# Calculated volume per atom and formation energy for crystals of four elements

The values in the following table, the volume per atom and formation energy of 8 crystals of four elements, were obtained from PBEsol calculations in GPAW. The mean atomic mass in the table is not a result of the calculations but follows directly from the formula.

```
crystal,structure,mean atomic mass (u),volume per atom (Å³),formation energy (eV/atom)
Al3GaSbAs3,Imm2,62.1,24.426,-0.3031
TaWTe3S,Pm,129.9,23.783,-0.3593
ZnCu2SiSe4,I-42m,67.1,20.854,-0.3810
ZnPtSeO,R3m,88.9,14.792,-0.4379
WSnSeS3,Ima2,79.6,23.395,-0.4403
ZrVTeS7,P1,49.4,19.193,-0.6776
Mg2Ge3Sn3O8,Pm,46.9,14.130,-1.5389
Y2VAsO8,I-4m2,36.0,13.082,-2.7462
```

At 24.426 Å³, the volume per atom of Al3GaSbAs3 is the largest in the table. At the other end stands Y2VAsO8, whose volume per atom of 13.082 Å³ is the smallest. On the whole, the formation energy is higher where the volume per atom is larger, although the rule is not strict. One exception is WSnSeS3, which has a larger volume per atom than ZnCu2SiSe4 (23.395 Å³ against 20.854 Å³) but a lower formation energy (−0.4403 eV/atom against −0.3810 eV/atom). The mean volume per atom is 14.001 Å³ for the 3 crystals that contain oxygen and 22.330 Å³ for those that do not.